Computed distance to the site's neighbours, change in volume per atom and substitution energy: arsenic-doped crystals

Below are distance to the site's neighbours, change in volume per atom and substitution energy of 6 arsenic-doped crystals. All values were calculated with LDA in VASP.

| crystal | crystal structure | defect | mean distance to neighbours (Å) | change in volume (%) | substitution energy (eV) |
|---|---|---|---|---|---|
| BaLaAuSi3 | Amm2 | As-doped, cell of 24 atoms | 2.56 | 0.40 | −0.7 |
| Si5Sn3 | R3m | As-doped, +1.6% biaxial strain in the (0001) plane, cell of 32 atoms | 2.54 | −0.24 | 0.1 |
| SiGe | P-3m1 | As-doped, cell of 32 atoms | 2.43 | 0.08 | 0.5 |
| Zn5CdTe3S3 | P3m1 | As-doped, cell of 36 atoms | 2.38 | −2.11 | 0.5 |
| Sn2SeS3 | P3m1 | As-doped, cell of 24 atoms | 2.71 | −0.38 | 1.5 |
| WS2 | P6_3/mmc | As-doped, +3% biaxial strain in the (0001) plane, cell of 24 atoms | 2.53 | −0.81 | 1.9 |

Of all crystals here, As-doped BaLaAuSi3 has the largest change in volume per atom and As-doped Zn5CdTe3S3 the smallest. The substitution energy and the change in volume per atom tend to move in opposite directions: a higher substitution energy mostly comes with a smaller change in volume per atom. An exception: As-doped Sn2SeS3 has a higher substitution energy than As-doped Zn5CdTe3S3 (1.5 eV against 0.5 eV), while its change in volume per atom is larger (−0.38 % against −2.11 %). Among the 3 crystals that contain sulfur, the mean change in volume per atom is −1.10 %. Among the others it is 0.08 %.

Neutral defects only. Atoms are exchanged with the pure elements.